This table gives calculated values of the band gap and effective electron mass for 13 crystals of space group R-3. The calculations used PBE and were carried out in CP2K. The crystal structures used in these calculations had previously been relaxed with PBEsol.

| crystal | band gap (eV) | electron mass (mₑ) |
|---|---|---|
| CaMgC2O6 | 5.09 | 1.958 |
| La2ScAlO6 | 4.66 | 1.273 |
| SnSiO3 | 1.78 | 0.838 |
| Na2MoSnO6 | 2.30 | 0.694 |
| Li2NbBiO6 | 1.50 | 0.674 |
| HfWH2O6 | 2.21 | 0.653 |
| Li8SnO6 | 4.04 | 0.596 |
| Sr3TeO6 | 3.27 | 0.474 |
| KSbO3 | 2.89 | 0.448 |
| Lu3AlO6 | 4.49 | 0.398 |
| NaSbO3 | 2.86 | 0.392 |
| LuGaO3 | 3.81 | 0.334 |
| In6WO12 | 2.07 | 0.248 |

The band gap ranges from 1.50 eV for Li2NbBiO6 to 5.09 eV for CaMgC2O6. The values given here reveal no systematic dependence of the effective electron mass on the band gap.